The following density, density of states near the Fermi level and volume per atom of 11 crystals that contain platinum come from calculations I ran in GPAW with r2SCAN+D3(BJ). I did not calculate the mean atomic mass. It follows from the chemical formula.

| crystal | density (g/cm³) | DOS within 0.2 eV of the Fermi level (states/eV per atom) | mean atomic mass (u) | volume per atom (Å³) |
|---|---|---|---|---|
| PtTe2 (CdI2 type) | 10.174 | 0.388 | 150 | 24.50 |
| PdPtTeS (R3m) | 9.715 | 0.527 | 115 | 19.71 |
| PtTeS (P3m1) | 9.504 | 0.226 | 118 | 20.66 |
| TaPt2Te6 (C2/m) | 9.270 | 0.445 | 149 | 26.61 |
| TaPt2Te3Se3 (P3m1) | 9.128 | 0.421 | 132 | 24.07 |
| Pt2TeSeS2 (P3m1) | 8.873 | 0.582 | 110 | 20.61 |
| TaPt2Se6 (C2/m) | 8.746 | 0.456 | 116 | 22.04 |
| VPt2Te3Se3 (P3m1) | 8.591 | 0.399 | 118 | 22.78 |
| NbPt2Te3Se3 (P3m1) | 8.534 | 0.444 | 123 | 23.84 |
| PdPtTe2S2 (Pm) | 8.209 | 0.145 | 103 | 20.93 |
| TiPtTeSe3 (Pm) | 7.434 | 0.123 | 101 | 22.62 |

I see a general tendency for mean atomic mass and volume per atom to increase together. The tendency does not hold for PdPtTeS and TiPtTeSe3. Although PdPtTeS has the higher mean atomic mass, 115 u compared with 101 u, its volume per atom of 19.71 Å³ is smaller than the 22.62 Å³ of TiPtTeSe3.